## Crystals of two elements: calculated elastic constant C11, Debye temperature and mean nearest-neighbour distance

The table below lists the elastic constant C11, Debye temperature and mean nearest-neighbour distance of 13 crystals of two elements, all calculated with PBEsol in GPAW.

| crystal | structure | C11 (GPa) | elastic Debye temperature (K) | mean nearest-neighbour distance (Å) |
|---|---|---|---|---|
| GeO2 | rutile | 302 | 732.26 | 1.89 |
| WMo | CsCl type | 522 | 414.42 | 2.72 |
| InN | wurtzite | 217 | 373.74 | 2.15 |
| FePd3 | Cu3Au type | 265 | 370.62 | 2.71 |
| YNi2 | cubic Laves | 191 | 361.83 | 2.64 |
| TaPt | P4/mmm | 497 | 338.58 | 2.79 |
| ZrMo2 | cubic Laves | 271 | 337.56 | 2.81 |
| CaSn3 | Cu3Au type | 75 | 218.15 | 3.31 |
| LaBi | rock salt | 134 | 188.21 | 3.28 |
| HgSe | rock salt | 112 | 178.85 | 2.84 |
| LiPb | CsCl type | 51 | 158.77 | 3.04 |
| CsBr | CsCl type | 31 | 140.60 | 3.68 |
| SrI2 | fluorite | 53 | 129.12 | 3.43 |

There is a general tendency for the Debye temperature to be lower where the mean nearest-neighbour distance is larger. A counterexample is WMo, whose mean nearest-neighbour distance (2.72 Å) is larger than that of YNi2 (2.64 Å) but whose Debye temperature (414.42 K) is higher than the value for YNi2 (361.83 K). Of all the crystals listed, CsBr has the largest mean nearest-neighbour distance (3.68 Å) and GeO2 the smallest (1.89 Å).